The table lists the formation energy and minimum optical phonon frequency of 12 crystals that contain strontium, all calculated with PET-OMat-S in UPET 0.3.1.

| crystal | structure | formation energy (eV/atom) | min. optical phonon at Γ (cm⁻¹) |
|---|---|---|---|
| Ba3Sr3V2N6 | P-6 | -0.89 | 65.59 |
| Cs2Ba3Sr3 | R3m | 0.15 | 24.56 |
| Sr3HfSn2S9 | Cmmm | -1.10 | -122.51 |
| Sr3Hf3Al2C2 | P-4m2 | 0.10 | -286.17 |
| Sr3As2 | Fdd2 | -1.03 | 61.49 |
| SrV2C2 | P4mm | -0.15 | 66.52 |
| SrCu2S2 | I4/mmm | -0.91 | 77.92 |
| SrMgTeSe | R3m | -1.41 | 82.05 |
| Sr4P3 | I-43d | -1.02 | 62.83 |
| SrHfC4 | C2/m | -0.01 | 90.57 |
| Sr2ZnPdSi6 | Cm | -0.35 | 80.56 |
| Sr2Cd5Pt5 | P-6m2 | -0.47 | -26.73 |

The minimum optical phonon frequency gives no clear indication of the formation energy here. The 3 crystals that contain carbon have a mean formation energy of -0.02 eV/atom, the others one of -0.78 eV/atom. Of all entries, Cs2Ba3Sr3 shows the highest formation energy and SrMgTeSe the lowest, with 0.15 eV/atom and -1.41 eV/atom respectively. Although the minimum optical phonon frequency of Ba3Sr3V2N6 (65.59 cm⁻¹) is close to that of SrV2C2 (66.52 cm⁻¹), the formation energies are clearly apart, -0.89 eV/atom and -0.15 eV/atom. For reading the table: a negative phonon frequency represents an imaginary one. The presence of such a frequency means the structure is not stable in this form.